# Ionisation energy and minimum direct gap in a set of films that contain silicon

To get a feel for how such data can be read, we start from a table of 13 films that contain silicon. Their ionisation energy and minimum direct gap were calculated with RPBE in VASP. Before these calculations, the crystal structures had already been relaxed with a different method, PBE.

| crystal | crystal structure | film | ionisation energy (eV) | minimum direct gap (eV) |
|---|---|---|---|---|
| SiGe(110) | zinc blende | 11.9 Å, H-capped | 4.479 | 1.10 |
| SiGe2C(11-20) | P3m1 | 7.2 Å | 4.637 | 0.59 |
| SiGeO4(100) | C2 | 4.2 Å | 8.029 | 4.38 |
| Si3GeSn2(100) | Imm2 | 8.3 Å, H-capped | 4.431 | 0.81 |
| HfSiO4(110) | F-43m | 8.7 Å | 5.802 | 0.65 |
| Si3Ge(010) | P2_1/m | 7.8 Å, H-capped | 4.821 | 1.99 |
| TiSiO4(110) | I4_1md | 4.4 Å | 7.910 | 3.37 |
| Si2GeC(100) | Pmn2_1 | 8.6 Å | 4.667 | 0.78 |
| SiGe2Pb(11-20) | R3m | 4.2 Å | 4.628 | 0.65 |
| Si3N4(0001) | P6_3/m | 7.3 Å | 5.644 | 1.89 |
| BeSiN2(110) | I-42d | 8.6 Å | 6.052 | 2.90 |
| SiGe5(11-20) | P3m1 | 4.0 Å, H-capped | 4.911 | 2.15 |
| Si5Ge(100) | I-4m2 | 7.8 Å, H-capped | 4.686 | 1.27 |

Of all the crystals listed, SiGeO4(100) has the highest ionisation energy (8.029 eV) and Si3GeSn2(100) the lowest (4.431 eV). There is a clear trend between the minimum direct gap and the ionisation energy. On the whole, the crystals with a larger minimum direct gap also show a higher ionisation energy. We should not expect the rule to hold for every pair. For Si5Ge(100) and HfSiO4(110), the minimum direct gap values are 1.27 eV and 0.65 eV, so Si5Ge(100) has the larger one, but the ionisation energy values are 4.686 eV and 5.802 eV, and the ionisation energy of Si5Ge(100) is lower. Another case worth looking at is Si3GeSn2(100), whose minimum direct gap of 0.81 eV is larger than the 0.59 eV of SiGe2C(11-20), while its ionisation energy of 4.431 eV is nevertheless lower than the 4.637 eV we find for SiGe2C(11-20). The mean ionisation energy is 7.247 eV for the 3 crystals that contain oxygen and 4.896 eV for the crystals that remain.